# Calculated change in volume per atom and distance to the site's neighbours of antimony-doped crystals

The table lists the change in volume per atom and distance to the site's neighbours of 8 antimony-doped crystals, calculated with PET-OMat-S in UPET 0.3.1.

```
crystal    crystal structure                                                               defect  change in volume (%)  mean distance to neighbours (Å)
Zn3CdSO3                  Pm  Sb-doped, +1.5% biaxial strain in the (001) plane, cell of 32 atoms                 1.033                           2.3645
Si5Ge5Sn2                 Pm                                           Sb-doped, cell of 24 atoms                 2.891                           2.7427
LaCuSO                P4/nmm                                           Sb-doped, cell of 32 atoms                 2.599                           2.5808
SnP                rock salt                                           Sb-doped, cell of 32 atoms                 0.245                           2.7919
Zn6TeS5                 P3m1                                           Sb-doped, cell of 36 atoms                 2.850                           2.6999
SiGe                   P-3m1                                           Sb-doped, cell of 32 atoms                 2.003                           2.6102
K2SnAs2                 Ibam                                           Sb-doped, cell of 30 atoms                 0.464                           2.6649
MgZnGe2O6                 R3                                           Sb-doped, cell of 40 atoms                 1.712                           2.0103
```

Across these crystals, knowing the distance to the site's neighbours tells little about the change in volume per atom. The distance to the site's neighbours ranges from 2.0103 Å for Sb-doped MgZnGe2O6 to 2.7919 Å for Sb-doped SnP. Among the 3 crystals that contain oxygen, the mean distance to the site's neighbours is 2.3185 Å, against 2.7019 Å for all other entries.